Calculations with PBEsol in Quantum ESPRESSO give the mean nearest-neighbour distance and formation energy of the 17 crystals that contain nitrogen listed here. Mean atomic masses are given for reference. They follow from the chemical formulas and are not results of the calculations.

| crystal | mean atomic mass (u) | mean nearest-neighbour distance (Å) | formation energy (eV/atom) |
|---|---|---|---|
| ScAl4GaN6 (P3m1) | 26 | 1.915 | −1.348 |
| ScAl2GaN4 (Cm) | 28 | 1.921 | −1.271 |
| Al2InBN4 (P-42m) | 29 | 1.770 | −0.791 |
| Ti2NClF2 (Pmmm) | 31 | 2.066 | −2.372 |
| Ti2VCN2 (Immm) | 31 | 2.075 | −1.423 |
| Li4LaNbN4 (P2/m) | 32 | 2.033 | −0.928 |
| HfSi4GeN8 (I-4) | 34 | 1.766 | −1.016 |
| Al2Ga4P3N3 (P3m1) | 39 | 2.064 | −0.389 |
| YGa2N3 (P3m1) | 45 | 1.992 | −0.756 |
| TiNb7N8 (P2/m) | 51 | 2.147 | −1.307 |
| Zr6CN5 (C2/m) | 52 | 2.274 | −1.825 |
| Hf3Ti5N4 (Amm2) | 69 | 2.099 | −1.434 |
| LiAgPbN2 (P-4m2) | 70 | 2.250 | 0.574 |
| HfTiN (Cmmm) | 80 | 2.119 | −1.433 |
| Zr2Hf2CN2 (P2) | 83 | 2.226 | −1.419 |
| Hf5C2N3 (R-3m) | 96 | 2.260 | −1.631 |
| TaMoN (P4/nmm) | 97 | 2.165 | −0.917 |

As a rule, the crystals with the larger mean nearest-neighbour distance are also those whose mean atomic mass is higher. The trend does not hold everywhere. Compared with YGa2N3, Ti2VCN2 has a larger mean nearest-neighbour distance (2.075 Å against 1.992 Å), but its mean atomic mass is lower (31 u against 45 u).

The mean nearest-neighbour distance ranges from 1.766 Å for HfSi4GeN8 to 2.274 Å for Zr6CN5. TiNb7N8 and TaMoN have nearly the same mean nearest-neighbour distance (2.147 Å and 2.165 Å) but clearly different values of the mean atomic mass: 51 u and 97 u.